## Calculated density of states near the Fermi level and work function of films that contain bismuth

For 7 films that contain bismuth, the density of states near the Fermi level and work function given below were calculated with PBE, using Quantum ESPRESSO. Before these calculations, the structures had been relaxed with PBEsol.

| crystal | crystal structure | film | DOS within 0.2 eV of the Fermi level (states/eV per atom) | work function (eV) |
|---|---|---|---|---|
| Ni2AuBi(110) | Heusler | 8.9 Å | 0.790 | 4.41 |
| Ni4Au2SnBi(110) | – | 9 Å, Bi at the surface | 0.622 | 4.37 |
| In5Bi3Sb2(100) | – | 12 Å, Sb at the surface | 0.437 | 4.15 |
| YBi(001) | rock salt | 18.7 Å | 0.130 | 4.04 |
| PbBi(110) | – | 12 Å, Pb at the surface | 0.611 | 3.79 |
| NaYBi(001) | I4/mmm | 8.3 Å | 0.583 | 3.10 |
| La2BiO2(101) | I4/mmm | 11.6 Å | 0.128 | 1.72 |

The density of states near the Fermi level and the work function tend to increase together across the table. Contrary to this tendency, the work function of PbBi(110) (3.79 eV) is smaller than that of In5Bi3Sb2(100) (4.15 eV), even though the density of states near the Fermi level of PbBi(110) (0.611 states/eV per atom) is higher than that of In5Bi3Sb2(100) (0.437 states/eV per atom). Of the crystals listed, Ni2AuBi(110) has the largest work function (4.41 eV) and La2BiO2(101) the smallest (1.72 eV).